The formation energy and density of crystals that contain nickel

For this report I calculated the formation energy and density of 9 crystals that contain nickel with PBEsol, using VASP, and the results are collected in the table.

```
crystal	structure	formation energy (eV/atom)	density (g/cm³)
BaNi3O4	Cmmm	-1.27	5.5
In2Ni2Cu	P3m1	-0.07	8.7
Al6Ni3PtRu2	P4/mmm	-0.73	8.0
Co2NiCu	Imm2	0.10	9.4
Ni4SiGe3	Pm	-0.42	7.8
Zn4Ni3Ag	Cmmm	-0.20	9.1
Ni2Cu3	I4/mmm	0.02	9.4
Fe4Ni	C2/m	0.04	8.6
NbNi	Pmma	-0.17	9.1
```

At the top of the range for formation energy is Co2NiCu with 0.10 eV/atom, and at the bottom is BaNi3O4 with -1.27 eV/atom. When I compared the density with the formation energy, a higher density was most of the time linked to a higher formation energy. I noticed at least one case that does not fit. With 9.1 g/cm³, the density of Zn4Ni3Ag is higher than the 8.6 g/cm³ of Fe4Ni, but the formation energy of Zn4Ni3Ag is lower, at -0.20 eV/atom against 0.04 eV/atom. I split the table into the 3 crystals that contain copper and the rest. The first group has a mean formation energy of 0.02 eV/atom, the second one of -0.46 eV/atom.